Gathered in the table are 10 point defects in crystals that contain fluorine, together with their change in volume per atom and distance to the site's neighbours as calculated with the chgnet package using CHGNet 0.3.0+D3(BJ).

| crystal | crystal structure | defect | change in volume (%) | mean distance to neighbours (Å) |
|---|---|---|---|---|
| BaClF | P4/nmm | S-doped, cell of 24 atoms | -0.3 | 3.3047 |
| BiTeF | P6_3mc | As-doped, cell of 24 atoms | -1.9 | 2.8882 |
| BaAlBO3F2 | P-62c | 25% La | -2.2 | 2.7563 |
| BaAgSeF | P4/nmm | Sr-doped, cell of 32 atoms | -1.5 | 2.4836 |
| Na2CaOF2 | P4/mmm | La-doped, +1% biaxial strain in the (001) plane, cell of 24 atoms | 2.3 | 2.3779 |
| BaMgF4 | Cmc2_1 | 6.25% Cl | 5.3 | 2.3173 |
| KNiF3 | cubic perovskite | Au-doped, cell of 30 atoms | 5.1 | 2.2855 |
| KMnF3 | cubic perovskite | Cu-doped, cell of 40 atoms | -1.5 | 2.0923 |
| BiF5 | I4/m | Mo-doped, cell of 24 atoms | -4.4 | 1.8903 |
| AsPN2F4 | Cm | C-doped, cell of 24 atoms | 1.3 | 1.7572 |

The changes in volume per atom do not follow the distances to the site's neighbours in any recognisable way across these crystals.